### Minimum direct gap and electron affinity of films that contain selenium

This table gives calculated minimum direct gap and electron affinity for 9 films that contain selenium. All values come from LAK calculations that we run in VASP. We first relax all structures with LDA and then carry out the calculations on them.

```
crystal             crystal structure                     film  minimum direct gap (eV)  electron affinity (eV)
Cd2Pb5Se7(110)                      –  15 Å, Cd at the surface                     0.93                    4.55
Ge3Se2O4(101)                       –   7 Å, Se at the surface                     1.27                    4.33
TlSe(101)                      I4/mcm                   10.3 Å                     1.13                    4.28
Bi3SbTe5Se(010)                    Cm                    8.6 Å                     0.61                    4.16
CdSe(10-10)                  wurtzite                   14.8 Å                     1.77                    4.15
Zn3Cd2Se2S3(11-20)                R3m                    7.9 Å                     2.72                    3.58
CdPbTeSe(11-20)                   R3m                    8.5 Å                     1.61                    3.56
Ag2Se(100)                       Cmcm                    4.5 Å                     2.20                    3.51
BeSe(110)                 zinc blende                    9.0 Å                     3.78                    3.28
```

Of all the crystals here, Cd2Pb5Se7(110) shows the largest electron affinity, at 4.55 eV, while BeSe(110) shows the smallest electron affinity, at 3.28 eV. Most crystals follow one pattern here: the larger the minimum direct gap, the smaller the electron affinity. Compared with Bi3SbTe5Se(010), Ge3Se2O4(101) goes against the trend. It has a larger minimum direct gap, 1.27 eV instead of 0.61 eV, and still its electron affinity of 4.33 eV is larger than the 4.16 eV of Bi3SbTe5Se(010).